Crystals of four elements compared by band gap and effective hole mass

Each row of the table is one of 11 crystals of four elements, and the columns give the band gap and effective hole mass. These values were obtained by calculation with rVV10 in VASP. Before these calculations, the crystal structures had been relaxed with a different method, PBEsol. Calculations like these do not tell us whether all of these crystals can actually be made. Some of them exist only on paper.

```
crystal             band gap (eV)  hole mass (mₑ)
Ga6SbAsP4 (Cm)              0.653           0.136
AlGaIn4P6 (Cm)              0.922           0.172
YSc2InN4 (I-4m2)            0.769           0.424
K2HgCl2F2 (I4/mmm)          1.725           0.560
Al2GaBN4 (I-42m)            3.224           0.618
YScGaN3 (P3m1)              0.835           0.640
K2CdCl2F2 (I4/mmm)          3.340           0.737
K2ZnCl2F2 (I4/mmm)          3.661           0.882
Mg2SiGeN4 (Pc)              3.366           1.562
K2MgCl2F2 (I4/mmm)          4.634           1.661
ZnCdC2O6 (R32)              3.138           2.098
```

Scanning the effective hole mass column, you will find the largest value for ZnCdC2O6, at 2.098 mₑ, and the smallest for Ga6SbAsP4, at 0.136 mₑ. There is a tendency here, though not a strict law. A larger effective hole mass generally goes with a larger band gap.

The trend breaks for ZnCdC2O6 and K2ZnCl2F2: ZnCdC2O6 has a larger effective hole mass (2.098 mₑ, against 0.882 mₑ for K2ZnCl2F2), but the band gap of ZnCdC2O6 is smaller, at 3.138 eV against 3.661 eV. Splitting the table helps here. Crystals that contain gallium, 4 in all, average 0.392 mₑ in effective hole mass, and the rest average 1.132 mₑ. In K2ZnCl2F2 0.882 mₑ, K2CdCl2F2 0.737 mₑ, K2HgCl2F2 0.560 mₑ, a single element is replaced by the next one down its group each time, and the effective hole mass goes down with each replacement.